Calculated density of states near the Fermi level, lattice parameter b and lattice parameter a of crystals of space group Pmma that contain molybdenum

I calculated the density of states near the Fermi level, lattice parameter b and lattice parameter a for 6 crystals of space group Pmma that contain molybdenum with PBEsol, using the unnamed code, and list the results below.

```
crystal,DOS within 0.2 eV of the Fermi level (states/eV per atom),b (Å),a (Å)
TaMoN2,0.43,2.9266,5.4804
IrMo,0.67,2.7454,4.4089
AgMo,0.82,2.6620,4.5862
CoMo,0.89,2.6102,4.2085
NiMo,0.89,2.5954,4.2340
RuMo,1.22,2.7827,4.3662
```

TaMoN2 has the largest lattice parameter a in the table, at 5.4804 Å, and CoMo the smallest, at 4.2085 Å. As a rule, a higher density of states near the Fermi level goes with a smaller lattice parameter a here, with some exceptions. The tendency does not hold for RuMo and CoMo. Although RuMo has the higher density of states near the Fermi level, 1.22 states/eV per atom compared with 0.89 states/eV per atom, its lattice parameter a of 4.3662 Å is larger than the 4.2085 Å of CoMo.